**A table of minimum direct gap and ionisation energy for films that contain nitrogen**

In the following table, 10 films that contain nitrogen are compared by their minimum direct gap and ionisation energy, each value calculated with PBE+D3(BJ) in VASP. Before these calculations, all structures were relaxed with PBEsol.

| crystal | crystal structure | film | minimum direct gap (eV) | ionisation energy (eV) |
|---|---|---|---|---|
| AlN(10-10) | wurtzite | 16.2 Å | 2.90 | 5.6 |
| MgSnN2(11-20) | R3m | 3.4 Å | 1.31 | 5.3 |
| Si3N4(0001) | P6_3/m | 7.3 Å | 1.88 | 5.8 |
| Ga2InN3(100) | Cmc2_1 | 9.9 Å | 1.29 | 6.1 |
| Ga2PN(11-20) | R3m | 7.0 Å | 1.09 | 5.3 |
| Al4PN3(11-20) | P3m1 | 8.2 Å | 1.00 | 4.5 |
| Sn3N4(0001) | P6_3/m | 3.4 Å | 1.37 | 6.1 |
| In2PN(100) | – | 8 Å, P at the surface | 0.94 | 5.2 |
| In2AsN(110) | – | 9 Å, N at the surface | 0.17 | 4.8 |
| Li2SnN2(11-20) | P-3m1 | 8.1 Å | 0.73 | 4.3 |

On the whole, a higher ionisation energy goes with a larger minimum direct gap in this table. Against this trend, Ga2InN3(100) has a higher ionisation energy than AlN(10-10) (6.1 eV and 5.6 eV), but a minimum direct gap that is smaller, 1.29 eV as opposed to 2.90 eV.